### Overview of the calculated minimum optical phonon frequency, longitudinal speed of sound and bulk modulus of crystals of space group P4/mmm that contain molybdenum

Calculations with EAM, carried out in LAMMPS 22 Jul 2025, provided the minimum optical phonon frequency, longitudinal speed of sound and bulk modulus of the 10 crystals of space group P4/mmm that contain molybdenum given in the table.

```json
[
  {"crystal": "TiFe2Mo", "min. optical phonon at Γ (cm⁻¹)": 165.98, "longitudinal speed of sound (km/s)": 5.89, "bulk modulus (GPa)": 166.1},
  {"crystal": "CoMo3", "min. optical phonon at Γ (cm⁻¹)": 136.61, "longitudinal speed of sound (km/s)": 5.86, "bulk modulus (GPa)": 200.4},
  {"crystal": "TiTaMo6", "min. optical phonon at Γ (cm⁻¹)": 128.76, "longitudinal speed of sound (km/s)": 5.99, "bulk modulus (GPa)": 233.1},
  {"crystal": "TaW2Mo", "min. optical phonon at Γ (cm⁻¹)": 125.26, "longitudinal speed of sound (km/s)": 5.11, "bulk modulus (GPa)": 265.0},
  {"crystal": "TaCo6Mo", "min. optical phonon at Γ (cm⁻¹)": 121.09, "longitudinal speed of sound (km/s)": 4.94, "bulk modulus (GPa)": 186.4},
  {"crystal": "Ta3Mo", "min. optical phonon at Γ (cm⁻¹)": 86.67, "longitudinal speed of sound (km/s)": 4.46, "bulk modulus (GPa)": 204.1},
  {"crystal": "Ta3WMo2", "min. optical phonon at Γ (cm⁻¹)": 79.91, "longitudinal speed of sound (km/s)": 4.79, "bulk modulus (GPa)": 225.2},
  {"crystal": "FePt2Mo", "min. optical phonon at Γ (cm⁻¹)": 69.65, "longitudinal speed of sound (km/s)": 4.10, "bulk modulus (GPa)": 200.7},
  {"crystal": "Ta5Mo3", "min. optical phonon at Γ (cm⁻¹)": 58.78, "longitudinal speed of sound (km/s)": 4.68, "bulk modulus (GPa)": 209.6},
  {"crystal": "Ta4WMo5", "min. optical phonon at Γ (cm⁻¹)": 54.58, "longitudinal speed of sound (km/s)": 5.10, "bulk modulus (GPa)": 233.5}
]
```

In general, a higher longitudinal speed of sound is accompanied by a higher minimum optical phonon frequency. This trend is not followed by Ta4WMo5 and Ta3Mo. For Ta4WMo5, the longitudinal speed of sound is 5.10 km/s and the minimum optical phonon frequency is 54.58 cm⁻¹, while for Ta3Mo they are 4.46 km/s and 86.67 cm⁻¹. Thus the longitudinal speed of sound of Ta4WMo5 is higher, but its minimum optical phonon frequency is lower. Comparable values of the longitudinal speed of sound are obtained for TaW2Mo and Ta4WMo5 (5.11 km/s and 5.10 km/s). Their minimum optical phonon frequencies, however, are clearly different: 125.26 cm⁻¹ for TaW2Mo and 54.58 cm⁻¹ for Ta4WMo5.